The following 7 crystals of space group P2/m that contain gallium are listed with their band gap and formation energy, as calculated in CP2K 2026.2 with PBE. Mean atomic masses are taken from the formulas, not from the calculations.

| crystal | mean atomic mass (u) | band gap (eV) | formation energy (eV/atom) |
|---|---|---|---|
| YGa2InN4 | 49.9 | 0.449 | −0.31 |
| Zr2Ti2Al3Ga | 53.6 | 0.000 | −0.41 |
| GaInAg2O4 | 58.0 | 0.175 | −1.07 |
| GaInCu2O4 | 47.0 | 0.213 | −1.15 |
| YSc2GaN4 | 38.1 | 0.553 | −1.35 |
| AlGaCu2O4 | 36.0 | 1.129 | −1.65 |
| Li2GaInO4 | 32.8 | 2.564 | −1.77 |

The band gap of Li2GaInO4, 2.564 eV, is the largest in the table. That of Zr2Ti2Al3Ga, 0.000 eV, is the smallest. As a tendency, band gap is smaller in crystals whose mean atomic mass is higher. One exception: YGa2InN4, with mean atomic mass 49.9 u, has a band gap of 0.449 eV, while GaInCu2O4, with mean atomic mass 47.0 u, has 0.213 eV. So YGa2InN4 has the higher mean atomic mass but its band gap is larger.